Here we look at 6 crystals of space group P6_3/mmc that contain platinum. For each of them the table gives the density, electron–phonon coupling constant and c-axis phonon-limited resistivity at 300 K, calculated with PBEsol in the unnamed code.

| crystal | density (g/cm³) | electron–phonon coupling λ | c-axis phonon-limited resistivity at 300 K (μΩ cm) |
|---|---|---|---|
| Nb2Al3Pt | 8.30 | 0.137 | 8.87 |
| SrPtAs | 8.55 | 0.843 | 383.32 |
| Ta2Al3Pt | 11.58 | 0.141 | 10.36 |
| Ag3Pt | 13.34 | 0.109 | 2.25 |
| NbPt3 | 18.29 | 0.409 | 52.19 |
| Pt | 21.49 | 0.674 | 30.94 |

There is a tendency in the table for the c-axis phonon-limited resistivity at 300 K to be higher where the electron–phonon coupling constant is larger. An exception is Pt. Its electron–phonon coupling constant (0.674) is larger than that of NbPt3 (0.409), while its c-axis phonon-limited resistivity at 300 K (30.94 μΩ cm) is lower than that of NbPt3 (52.19 μΩ cm). Among the crystals in the table, SrPtAs has the largest electron–phonon coupling constant (0.843), and Ag3Pt has the smallest electron–phonon coupling constant (0.109).